Point defects in crystals that contain magnesium: distance to the site's neighbours and change in volume per atom

The table below lists the distance to the site's neighbours and change in volume per atom of 11 point defects in crystals that contain magnesium, calculated with SevenNet-0 in SevenNet.

| crystal | crystal structure | defect | mean distance to neighbours (Å) | change in volume (%) |
|---|---|---|---|---|
| Mg2SiO4 | P-3m1 | 12.5% N | 1.74 | 2.4 |
| Mg2VO4 | spinel | Sc-doped, cell of 28 atoms | 2.00 | 1.6 |
| Mg2AlIN2 | I-4m2 | Li-doped, cell of 30 atoms | 2.10 | -1.1 |
| Mg4ZnO5 | C2/m | 12.5% Li | 2.18 | -1.1 |
| MgZnO2 | R-3m | Li-doped, cell of 28 atoms | 2.19 | -1.6 |
| Mg2InSbN4 | Pmn2_1 | Na-doped, cell of 64 atoms | 2.34 | 1.0 |
| MgTe | wurtzite | 5.56% P, −0.75% biaxial strain in the (0001) plane | 2.49 | -1.1 |
| MgZnSe2 | R3m | Ga-doped, cell of 28 atoms | 2.50 | 0.3 |
| Mg2Mn3AlSe8 | R-3m | Ga-doped, cell of 28 atoms | 2.51 | -0.1 |
| MgCdTe2 | P3m1 | I-doped, +1.6% biaxial strain in the (0001) plane, cell of 36 atoms | 3.04 | 0.4 |
| Mg2SnPb3S6 | P3m1 | Sb-doped, cell of 36 atoms | 3.08 | 1.5 |

In this table, the distance to the site's neighbours and the change in volume per atom are not related in any clear way.